# A comparison of formation energy and volume per atom across crystals that contain bismuth

This table collects calculated formation energy and volume per atom for 18 crystals that contain bismuth. The calculations were carried out in VASP with PBEsol.

\begin{tabular}{lrr}
\hline
crystal & formation energy (eV/atom) & volume per atom (Å³) \\
\hline
MgInBi (P4/nmm) & -0.119 & 27.887 \\
Zr2GaBiTe2 (P-4m2) & -0.723 & 23.081 \\
NaBiTe2 (I4\_1/amd) & -0.478 & 31.550 \\
Rb3Ag3Bi2 (P-6m2) & 0.151 & 34.249 \\
Ag2AuBi2 (Cmce) & 0.069 & 22.553 \\
LuInRh2Bi (I4mm) & -0.274 & 22.542 \\
Sr2RuBiO6 (Fm-3m) & -1.835 & 14.556 \\
In4BiSb2P (Pmm2) & -0.034 & 32.862 \\
AlBiO4 (P3\_221) & -1.543 & 15.329 \\
GeBiSbSe4 (I-4m2) & -0.200 & 26.047 \\
BiSb (zinc blende) & 0.318 & 43.506 \\
CuBiTe2 (R-3m) & -0.057 & 25.701 \\
InBi (Pmmn) & 0.007 & 29.017 \\
Sr4Bi3Sb4P (I4mm) & -0.482 & 33.320 \\
NaBiS2 (R-3m) & -0.774 & 23.437 \\
VCdBiO6 (P-1) & -1.486 & 13.349 \\
TaBiO4 (I4\_1/amd) & -2.147 & 15.652 \\
NiAuSnBi (P3m1) & -0.151 & 20.615 \\
\hline
\end{tabular}

Crystals whose volume per atom is larger mostly turn out to have a higher formation energy as well. Sr4Bi3Sb4P goes against this. Its volume per atom is larger than that of Ag2AuBi2 (33.320 Å³ against 22.553 Å³), yet its formation energy is lower (−0.482 eV/atom against 0.069 eV/atom).

Looking at the volume per atom, the two ends of the range are BiSb at 43.506 Å³ and VCdBiO6 at 13.349 Å³. The 4 crystals that contain oxygen have a mean volume per atom of 14.721 Å³, whereas the others have a mean of 28.312 Å³.